### Crystals that contain silicon: effective electron mass, minimum direct gap and effective hole mass

For 11 crystals that contain silicon, effective electron mass, minimum direct gap and effective hole mass were calculated with PBEsol, using ABINIT. The results are tabulated below.

```
crystal            electron mass (mₑ)  minimum direct gap (eV)  hole mass (mₑ)
Hf2SiGeO8 (Cmm2)                0.639                    2.781             2.1
SiPbS4 (I-4)                    0.583                    0.962             0.6
ZrSi2GeO8 (Cmm2)                0.495                    2.418             1.7
KAlSiO4 (P6_3)                  0.482                    4.608             2.0
HfSi2GeO8 (Cmm2)                0.436                    2.647             1.7
Si5SnC6 (R3)                    0.382                    2.509             0.6
Al2Ga2SiO8 (C2/m)               0.375                    3.376             3.3
SiGeO4 (P2_12_12)               0.345                    3.396             1.0
Si3Sn2C5 (R3m)                  0.314                    2.202             0.5
Si2GeSnO8 (Cmm2)                0.311                    2.417             1.4
Si4Ge (R3m)                     0.265                    1.209             0.2
```

A larger minimum direct gap generally goes with a larger effective hole mass, though not in every case. SiGeO4 and ZrSi2GeO8 break the pattern. Minimum direct gap: 3.396 eV for SiGeO4, 2.418 eV for ZrSi2GeO8. Effective hole mass: 1.0 mₑ for SiGeO4, 1.7 mₑ for ZrSi2GeO8, so the effective hole mass of SiGeO4 is smaller. The 7 crystals that contain oxygen have a mean minimum direct gap of 3.092 eV. The others average 1.720 eV.